**Table of density, bulk modulus and mean nearest-neighbour distance for crystals that contain germanium**

Using SIESTA 5.4.2 with LDA, density, bulk modulus and mean nearest-neighbour distance were calculated for 9 crystals that contain germanium. The table gives the results. No calculation lies behind the mean atomic mass. It is fixed by the composition in the formula.

```
crystal           structure  mean atomic mass (u)  density (g/cm³)  bulk modulus (GPa)  mean nearest-neighbour distance (Å)
SrGeO3     cubic perovskite                  41.6             6.33               188.5                                 2.05
CoSiGe               P4/nmm                  53.2             6.64               163.3                                 2.33
CoSiGe         half-Heusler                  53.2             6.63               157.4                                 2.35
Li2CuGe               F-43m                  37.5             5.02                74.4                                 2.53
TiMnIrGe              F-43m                  91.9            11.84               261.0                                 2.56
GeSnSe2S2              P3m1                  68.9             5.36                50.0                                 2.57
SrGeS3     cubic perovskite                  51.3             3.96                70.8                                 2.57
NaAlGe         half-Heusler                  40.9             3.35                52.6                                 2.70
Ge2SeS                 R-3m                  64.1             5.21                72.7                                 2.71
```

In general, the bulk modulus falls as the mean nearest-neighbour distance rises, with a few departures. Compare Ge2SeS with GeSnSe2S2. The mean nearest-neighbour distance of Ge2SeS is 2.71 Å, that of GeSnSe2S2 2.57 Å, and yet the bulk modulus of Ge2SeS (72.7 GPa) is higher than that of GeSnSe2S2 (50.0 GPa). TiMnIrGe is a further exception: its mean nearest-neighbour distance of 2.56 Å is larger than the 2.33 Å of CoSiGe (P4/nmm), yet its bulk modulus, 261.0 GPa, is higher than that of CoSiGe (P4/nmm) (163.3 GPa). For TiMnIrGe the mean nearest-neighbour distance is 2.56 Å and for GeSnSe2S2 it is 2.57 Å, nearly equal. The bulk modulus, however, is 261.0 GPa for TiMnIrGe and 50.0 GPa for GeSnSe2S2.